Below are the minimum direct gap, formation energy and effective electron mass of 11 crystals that contain tungsten. Every value was computed with PBEsol using SIESTA.

| crystal | minimum direct gap (eV) | formation energy (eV/atom) | electron mass (mₑ) |
|---|---|---|---|
| MgWO4 (P2/c) | 3.3 | -2.563 | 2.13 |
| NbVWO8 (Cm) | 1.7 | -2.523 | 0.84 |
| Ba2WPbO6 (I4/m) | 2.0 | -2.497 | 0.63 |
| K2WO4 (spinel) | 5.0 | -2.288 | 0.57 |
| WSiO5 (Pm) | 2.7 | -2.223 | 2.29 |
| ZnCdW2O8 (P2) | 2.9 | -2.102 | 1.79 |
| WSnO5 (Pmc2_1) | 0.6 | -1.802 | 0.36 |
| Ag2WO4 (spinel) | 1.5 | -1.344 | 0.59 |
| Li12WMoN8 (P-4m2) | 2.9 | -0.972 | 2.71 |
| W3MoS12 (P4) | 1.0 | -0.490 | 0.39 |
| W3MoSe12 (P4) | 0.5 | -0.001 | 0.35 |

A larger minimum direct gap tends to go with a larger effective electron mass, although not in every case. One exception is K2WO4 against WSiO5: K2WO4 has the larger minimum direct gap (5.0 eV against 2.7 eV), yet its effective electron mass is smaller, at 0.57 mₑ compared with 2.29 mₑ. The effective electron mass ranges from 0.35 mₑ for W3MoSe12 up to 2.71 mₑ for Li12WMoN8.